Computed Fermi velocity and density of states near the Fermi level of crystals of two elements

Using r2SCAN in the unnamed plane-wave code, we computed the Fermi velocity and density of states near the Fermi level of 9 crystals of two elements. The table summarizes these results.

```
crystal             mean Fermi velocity (×10⁵ m/s)  DOS within 0.2 eV of the Fermi level (states/eV per atom)
LuC2 (I4/mmm)                                 10.4                                                      0.223
AlIn3 (P4/mmm)                                10.3                                                      0.467
ScSe (rock salt)                               6.6                                                      0.602
LiGe (Immm)                                    6.5                                                      0.158
RhRu3 (Cu3Au type)                             6.5                                                      0.920
LaN2 (I4/mmm)                                  4.7                                                      0.628
VIr3 (I4/mmm)                                  4.3                                                      0.680
TaAu (P4/nmm)                                  3.0                                                      0.992
Ti3Au (Cu3Au type)                             2.0                                                      1.466
```

LuC2 has the highest Fermi velocity in the table, at 10.4 ×10⁵ m/s. Ti3Au has the lowest, at 2.0 ×10⁵ m/s. A higher Fermi velocity usually goes with a lower density of states near the Fermi level in this set. The trend does not hold for AlIn3 and LiGe. AlIn3 has a Fermi velocity of 10.3 ×10⁵ m/s, which is higher than the 6.5 ×10⁵ m/s of LiGe. Its density of states near the Fermi level of 0.467 states/eV per atom is still higher than the 0.158 states/eV per atom of LiGe.